Using VASP with revTPSS, we calculated the effective electron mass, formation energy, volume per atom and minimum direct gap of 13 crystals that contain selenium, and the results are collected in the table.

| crystal | structure | electron mass (mₑ) | formation energy (eV/atom) | volume per atom (Å³) | minimum direct gap (eV) |
|---|---|---|---|---|---|
| Mg4Te3Se | P-43m | 0.214 | -0.9958 | 32.01 | 2.4 |
| CdPb4Te4Se | R3m | 0.151 | -0.3940 | 31.65 | 0.8 |
| WSe3 | P4/ncc | 0.403 | -0.0226 | 30.13 | 0.6 |
| Cd3TeSeS | Imm2 | 0.080 | -0.4697 | 29.82 | 0.7 |
| Mg4TeSe3 | R3m | 0.201 | -1.1955 | 28.29 | 1.8 |
| Zn4Te3Se | P-43m | 0.104 | -0.4121 | 26.76 | 1.3 |
| CdPbSeS | R3m | 0.222 | -0.5316 | 24.44 | 1.0 |
| Zn3TeSeS | Imm2 | 0.127 | -0.5389 | 22.92 | 1.3 |
| Be4Te3Se | P-43m | 0.360 | -0.4514 | 21.14 | 2.0 |
| Cs2CdSe2O6 | R-3m | 0.641 | -1.2601 | 19.02 | 4.1 |
| Rb2CdSe2O6 | R-3m | 0.645 | -1.2630 | 17.54 | 4.1 |
| K2CdSe2O6 | R-3m | 0.654 | -1.2628 | 16.56 | 4.2 |
| Na2CdSe2O6 | R-3m | 0.669 | -1.1733 | 14.90 | 4.1 |

At 0.669 mₑ, the effective electron mass of Na2CdSe2O6 is the largest listed. Cd3TeSeS sits at the other end with 0.080 mₑ. In general, a larger effective electron mass goes with a larger minimum direct gap in this table. Consider WSe3 and Zn4Te3Se. Although the effective electron mass of WSe3 is larger (0.403 mₑ against 0.104 mₑ), its minimum direct gap is smaller: 0.6 eV against 1.3 eV. Splitting the table, the 4 crystals that contain oxygen average 0.652 mₑ in effective electron mass, while the others average 0.207 mₑ.